# Computed values for crystals that contain nitrogen: Fermi velocity and density of states near the Fermi level

Using Quantum ESPRESSO with rSCAN, the Fermi velocity and density of states near the Fermi level were calculated for 9 crystals that contain nitrogen, and the results are gathered in the table. Before these calculations, all structures were relaxed with r2SCAN. Unlike the other columns, the mean atomic mass comes from the formula alone rather than from the calculations.

| crystal | mean Fermi velocity (×10⁵ m/s) | DOS within 0.2 eV of the Fermi level (states/eV per atom) | mean atomic mass (u) |
|---|---|---|---|
| B2PN (P-3m1) | 10.28 | 0.268 | 16.65 |
| TiNbN2 (Pmm2) | 2.86 | 0.592 | 42.20 |
| VN (NiAs type) | 2.66 | 0.495 | 32.47 |
| ScTiN2 (P4/mmm) | 6.75 | 0.279 | 30.21 |
| HfMoN2 (P-6m2) | 2.35 | 0.236 | 75.61 |
| Al2PN (P-3m1) | 10.37 | 0.277 | 24.74 |
| NbMoN2 (P-3m1) | 6.13 | 0.394 | 54.22 |
| ZrCuN2 (P3m1) | 2.46 | 0.916 | 45.70 |
| Ti2CN (Pmm2) | 2.50 | 0.655 | 30.44 |

The highest Fermi velocity in the table belongs to Al2PN (10.37 ×10⁵ m/s), and the lowest to HfMoN2 (2.35 ×10⁵ m/s). The Fermi velocity and the mean atomic mass tend to run counter to each other, with a higher Fermi velocity generally accompanied by a lower mean atomic mass. NbMoN2 does not fit this tendency: its Fermi velocity is higher than that of Ti2CN (6.13 ×10⁵ m/s against 2.50 ×10⁵ m/s), yet its mean atomic mass is higher (54.22 u against 30.44 u).